This section reports calculated formation energy, volume per atom and band gap for 12 crystals that contain gallium. All values come from LDA calculations carried out in CP2K.

| crystal | formation energy (eV/atom) | volume per atom (Å³) | band gap (eV) |
|---|---|---|---|
| Sc2GaInN4 (Fmmm) | -1.2272 | 10.9 | 1.464 |
| Al2GaInN4 (Pmm2) | -1.0958 | 11.6 | 1.934 |
| AlGaAsP (Pm) | -0.4659 | 21.0 | 1.238 |
| Ga3As2P (P3m1) | -0.3525 | 21.3 | 0.732 |
| AlGaIn2As2P2 (Pmm2) | -0.3212 | 23.5 | 0.640 |
| AlGa3Sb4 (Cm) | -0.1502 | 27.9 | 0.177 |
| AlGa2InSb4 (R3m) | -0.1326 | 29.4 | 0.000 |
| GaIn4BAs3P3 (Cm) | -0.1306 | 22.5 | 0.232 |
| Ga5In3Sb8 (I-4m2) | -0.1062 | 30.0 | 0.000 |
| GaInBiP (Pmm2) | -0.0516 | 27.4 | 0.000 |
| ScGa2B3As6 (P3m1) | 0.0440 | 16.2 | 0.000 |
| Ga5Cd (P-6m2) | 0.0821 | 18.2 | 0.000 |

Taken as a whole, the table suggests that a smaller band gap usually accompanies a higher formation energy. Al2GaInN4 and Sc2GaInN4 illustrate an exception: the formation energy of Al2GaInN4 (-1.0958 eV/atom) is higher than that of Sc2GaInN4 (-1.2272 eV/atom), but the band gap of Al2GaInN4 (1.934 eV) is larger than that of Sc2GaInN4 (1.464 eV). If the table is divided according to whether the crystals contain antimony, the 3 that do have a mean band gap of 0.059 eV and the rest 0.693 eV. With LDA, calculated volumes are generally slightly too small, and densities correspondingly slightly too high. Whether every one of these crystals can actually be made is not something these calculations show. Some are known only on paper.